The values in the table are not measured but calculated: density and mean nearest-neighbour distance for 18 crystals that contain chromium, obtained with SevenNet-0 in SevenNet. The mean atomic mass is not a result of the calculations. It follows directly from the chemical formula.

```
crystal             mean atomic mass (u)  density (g/cm³)  mean nearest-neighbour distance (Å)
CrFeAuPt (Pmm2)                   124.97           14.195                                2.541
CrAgTeSe (R3m)                     91.61            6.448                                2.663
LaCrGe3 (P6_3/mmc)                 81.76            7.046                                2.635
CrCo5 (Amm2)                       57.78            9.052                                2.428
CrNi4 (I4/m)                       57.35            8.760                                2.484
LuCrO3 (R-3c)                      54.99            8.282                                2.021
Lu2VCrO6 (P4/mmm)                  54.89            7.995                                2.073
Cr2GaAuO4 (C2/m)                   54.34            7.527                                2.028
CrBiO4 (Cmcm)                      54.16            6.809                                1.945
V2CrFe (P4/mmm)                    52.43            7.328                                2.478
Ti2CrWN4 (P-3m1)                   48.45            8.352                                2.124
CrSi (P2_13)                       40.04            5.482                                2.344
CuCrO2 (C2/m)                      36.88            5.325                                1.896
Ti3CrN4 (C2/m)                     31.45            5.568                                2.089
TiCrC2 (P4/mmm)                    30.97            5.542                                2.076
VCrO4 (Cmcm)                       27.82            3.755                                1.782
CaMgCrO4 (I4mm)                    25.77            3.712                                1.955
CrB2 (P6/mmm)                      24.54            5.314                                1.901
```

In this set, no crystal has a density above that of CrFeAuPt (14.195 g/cm³), and none has one below that of CaMgCrO4 (3.712 g/cm³). If we order the crystals by density, the mean atomic mass mostly increases along the list as well.

Check Ti2CrWN4 and CrAgTeSe for yourself. Ti2CrWN4 has the higher density (8.352 g/cm³, against 6.448 g/cm³ for CrAgTeSe), yet its mean atomic mass (48.45 u) is lower than that of CrAgTeSe (91.61 u). Although the atoms of CrAgTeSe are heavier, it is the less dense of the two. The reason is that they take up more room: 23.6 Å³ per atom against 9.6 Å³ for Ti2CrWN4.